## Surface energy, work function and mean nearest-neighbour distance across films with (11-20) faces

We calculate the surface energy, work function and mean nearest-neighbour distance of 12 films with (11-20) faces with PBEsol in the unnamed code and collect the values in the table below.

\begin{tabular}{lrrrrr}
\hline
crystal & crystal structure & film & surface energy (J/m²) & work function (eV) & mean nearest-neighbour distance (Å) \\
\hline
PdTe2(11-20) & CdI2 type & 10.1 Å & 0.7 & 4.78 & 2.623 \\
Ta2W2CN3(11-20) & P3m1 & 7.3 Å & 3.1 & 4.65 & 2.104 \\
Hg(11-20) & hcp & 6.5 Å & 0.3 & 4.57 & 3.040 \\
CoCuSn2(11-20) & P-3m1 & 8.0 Å & 1.3 & 4.50 & 2.514 \\
NbWCN(11-20) & P3m1 & 7.3 Å & 3.6 & 4.39 & 2.101 \\
Ta2C(11-20) & R-3m & 6.2 Å & 3.7 & 3.95 & 2.103 \\
ZrTaNb2N4(11-20) & P3m1 & 4.5 Å & 2.7 & 3.94 & 2.029 \\
Ta2Nb2C3(11-20) & R3m & 7.8 Å & 3.6 & 3.92 & 2.100 \\
ThLuAl6(11-20) & P-6m2 & 9.4 Å & 1.5 & 3.82 & 2.805 \\
SrAlGe(11-20) & P-6m2 & 12.9 Å & 0.9 & 3.80 & 2.766 \\
Nb4C3(11-20) & R-3m & 6.2 Å & 3.5 & 3.70 & 2.084 \\
TaNbC(11-20) & P3m1 & 7.8 Å & 3.5 & 3.56 & 2.111 \\
\hline
\end{tabular}

Crystals with a higher surface energy mostly have a smaller mean nearest-neighbour distance. Ta2C(11-20) and ZrTaNb2N4(11-20) go against this tendency: Ta2C(11-20) has the higher surface energy (3.7 J/m² against 2.7 J/m²), yet its mean nearest-neighbour distance is larger (2.103 Å against 2.029 Å). The tendency fails again for NbWCN(11-20) against Nb4C3(11-20). With 3.6 J/m², NbWCN(11-20) has a higher surface energy than Nb4C3(11-20) with 3.5 J/m², while its mean nearest-neighbour distance, 2.101 Å, is larger than the 2.084 Å of Nb4C3(11-20).